### Calculated Young's modulus and lattice parameter c of crystals of space group P6_3mc that contain selenium

All values in the table were calculated with LDA using CP2K. They cover the Young's modulus and lattice parameter c of 6 crystals of space group P6_3mc that contain selenium.

```
crystal  Young's modulus (GPa)  c (Å)
In2TeSe                     34  17.00
Al2TeSe                     42  16.65
SnSe2                       56  11.74
ZnHgSe2                     55  13.59
GaInSeS                     47  15.92
MoTeSe                      88  13.30
```

The Young's modulus ranges from 34 GPa for In2TeSe to 88 GPa for MoTeSe. Crystals with a larger lattice parameter c tend to have a lower Young's modulus. The trend does not hold for MoTeSe compared with SnSe2. With a lattice parameter c of 13.30 Å against 11.74 Å, MoTeSe still has the higher Young's modulus, 88 GPa against 56 GPa.